# The work function, density of states near the Fermi level and mean nearest-neighbour distance of films with (001) faces that contain silicon as calculated

The table below lists the work function, density of states near the Fermi level and mean nearest-neighbour distance of 10 films with (001) faces that contain silicon, as I calculated them with PBEsol in SIESTA.

| crystal | crystal structure | film | work function (eV) | DOS within 0.2 eV of the Fermi level (states/eV per atom) | mean nearest-neighbour distance (Å) |
|---|---|---|---|---|---|
| Ti2Ru2SiC(001) | – | 7 Å, C at the surface | 2.7 | 0.67 | 2.1817 |
| TiTaNi2Si4(001) | – | 10 Å, Ta at the surface | 3.9 | 0.64 | 2.3541 |
| TiNiSi2(001) | Pmmn | 14.5 Å | 3.4 | 0.59 | 2.3621 |
| TiRuSi(001) | – | 7 Å, Si at the surface | 3.4 | 1.00 | 2.4142 |
| Ti2PtRu2Si(001) | – | 7 Å, Pt at the surface | 3.9 | 0.76 | 2.4540 |
| TiSi2(001) | – | 9 Å, Ti at the surface | 3.5 | 0.77 | 2.4986 |
| Zr2PtSi(001) | – | 8 Å, Si at the surface | 3.7 | 0.89 | 2.7034 |
| La3ZrSi4(001) | – | 12 Å, Zr at the surface | 3.4 | 1.02 | 2.7522 |
| La3YSi4(001) | – | 12 Å, Y at the surface | 3.1 | 0.92 | 2.7630 |
| LaSi(001) | – | 12 Å, La at the surface | 2.6 | 0.94 | 2.7687 |

The mean nearest-neighbour distance tends to grow with the density of states near the Fermi level, with some exceptions. One deviation concerns TiRuSi(001) and Zr2PtSi(001): with 1.00 states/eV per atom against 0.89 states/eV per atom, TiRuSi(001) has the higher density of states near the Fermi level, yet its mean nearest-neighbour distance, 2.4142 Å, is smaller than the 2.7034 Å of Zr2PtSi(001). Of the crystals listed, LaSi(001) has the largest mean nearest-neighbour distance (2.7687 Å) and Ti2Ru2SiC(001) the smallest mean nearest-neighbour distance (2.1817 Å).